## Crystals that contain nickel: calculated Fermi velocity and degree of spin polarisation near the Fermi level

The table below lists the Fermi velocity and degree of spin polarisation near the Fermi level of 13 crystals that contain nickel, calculated with WC in FLEUR MaX-R8.1. The structures were not relaxed with the method used for these calculations. They come from an earlier relaxation with r2SCAN. Mean atomic masses were not computed in this study but derived from the formulas.

<table>
<tr><th>crystal</th><th>structure</th><th>mean atomic mass (u)</th><th>mean Fermi velocity (×10⁵ m/s)</th><th>degree of spin polarisation (%)</th></tr>
<tr><td>CoNi</td><td>NiAs type</td><td>58.8</td><td>3.23</td><td>70</td></tr>
<tr><td>FeNiPdPt</td><td>P2/m</td><td>104.0</td><td>3.03</td><td>63</td></tr>
<tr><td>NiO</td><td>CsCl type</td><td>37.3</td><td>1.96</td><td>42</td></tr>
<tr><td>MnNiPdPt</td><td>P2/m</td><td>103.8</td><td>3.83</td><td>20</td></tr>
<tr><td>CrNiPdPt</td><td>P2/m</td><td>103.0</td><td>2.67</td><td>40</td></tr>
<tr><td>Mn2CoNi</td><td>P4/mmm</td><td>56.9</td><td>2.47</td><td>48</td></tr>
<tr><td>FeNi</td><td>CsCl type</td><td>57.3</td><td>2.42</td><td>81</td></tr>
<tr><td>Fe2Ni</td><td>CdI2 type</td><td>56.8</td><td>2.86</td><td>59</td></tr>
<tr><td>Co2Ni</td><td>CdI2 type</td><td>58.9</td><td>3.28</td><td>67</td></tr>
<tr><td>FeNi</td><td>P4/mmm</td><td>57.3</td><td>4.43</td><td>42</td></tr>
<tr><td>Ni3Pt</td><td>Cu3Au type</td><td>92.8</td><td>2.54</td><td>62</td></tr>
<tr><td>NiAu</td><td>R-3m</td><td>127.8</td><td>2.86</td><td>67</td></tr>
<tr><td>CoNiPdPt</td><td>P2/m</td><td>104.8</td><td>2.66</td><td>71</td></tr>
</table>

No clear relation between mean atomic mass and degree of spin polarisation near the Fermi level shows up in this table. Compare CrNiPdPt (mean atomic mass 103.0 u, degree of spin polarisation near the Fermi level 40 %) with CoNiPdPt (mean atomic mass 104.8 u, degree of spin polarisation near the Fermi level 71 %). The mean atomic mass nearly agrees, while the degree of spin polarisation near the Fermi level does not. The highest degree of spin polarisation near the Fermi level in the table, 81 %, is found for FeNi (CsCl type). At the other end, MnNiPdPt has the lowest degree of spin polarisation near the Fermi level, 20 %.